Computed maximum zone-centre phonon frequency without LO shift, basal-plane Drude plasma energy and density of selected crystals of two elements

We calculated the maximum zone-centre phonon frequency without LO shift, basal-plane Drude plasma energy and density of 7 crystals of two elements with r2SCAN in the unnamed plane-wave code, and the table summarizes the results.

```json
[
  {"crystal": "TiS", "structure": "NiAs type", "max. phonon at Γ, no LO shift (cm⁻¹)": 346, "basal-plane Drude plasma energy (eV)": 3.31, "density (g/cm³)": 4.47},
  {"crystal": "VB2", "structure": "P6/mmm", "max. phonon at Γ, no LO shift (cm⁻¹)": 936, "basal-plane Drude plasma energy (eV)": 5.79, "density (g/cm³)": 5.18},
  {"crystal": "Ti2Cd", "structure": "I4/mmm", "max. phonon at Γ, no LO shift (cm⁻¹)": 281, "basal-plane Drude plasma energy (eV)": 3.47, "density (g/cm³)": 6.34},
  {"crystal": "LaGa2", "structure": "I4_1/amd", "max. phonon at Γ, no LO shift (cm⁻¹)": 236, "basal-plane Drude plasma energy (eV)": 3.90, "density (g/cm³)": 6.47},
  {"crystal": "Zr2N", "structure": "CdI2 type", "max. phonon at Γ, no LO shift (cm⁻¹)": 489, "basal-plane Drude plasma energy (eV)": 3.86, "density (g/cm³)": 6.62},
  {"crystal": "Nb2Ru", "structure": "I4/mmm", "max. phonon at Γ, no LO shift (cm⁻¹)": 258, "basal-plane Drude plasma energy (eV)": 5.87, "density (g/cm³)": 9.60},
  {"crystal": "Au5Sn", "structure": "R32", "max. phonon at Γ, no LO shift (cm⁻¹)": 133, "basal-plane Drude plasma energy (eV)": 6.86, "density (g/cm³)": 16.61}
]
```

Crystals with a higher basal-plane Drude plasma energy mostly have a higher density as well, though this is a tendency and not a strict rule. Compare VB2 with Zr2N. Although VB2 has the higher basal-plane Drude plasma energy (5.79 eV versus 3.86 eV), its density of 5.18 g/cm³ is lower than the 6.62 g/cm³ of Zr2N. Of all the crystals listed, Au5Sn has the highest basal-plane Drude plasma energy, at 6.86 eV. The lowest value belongs to TiS, at 3.31 eV.